Below are the band gaps of 12 crystals of space group P2/m. These were computed, not measured. We used HSE06 as run in VASP 6.6.1. The crystal structures had been relaxed with r2SCAN+D3(BJ) before these calculations. We did not calculate the mean atomic mass. We read it off the chemical formula.

```
crystal    mean atomic mass (u)  band gap (eV)
HfSnTe4                   134.6          0.000
InSbTe3                   123.9          0.000
PtSnTe2S2                 105.5          0.674
ZrPtSe4                   100.4          0.604
TiPtTe2S2                  93.7          0.000
ZrSnSe4                    87.6          0.000
Sn2Se3S                    84.4          1.455
HfPtS4                     83.6          1.469
PtSnS4                     73.7          1.739
Hf3TiS8                    70.0          1.412
ZrHf2TiS8                  62.7          1.356
TiPtS4                     61.9          1.163
```

A larger band gap generally went with a lower mean atomic mass. This was a tendency, not a strict rule. The tendency failed for HfPtS4 and TiPtS4. HfPtS4 had a larger band gap (1.469 eV against 1.163 eV). But its mean atomic mass of 83.6 u was higher than the 61.9 u of TiPtS4.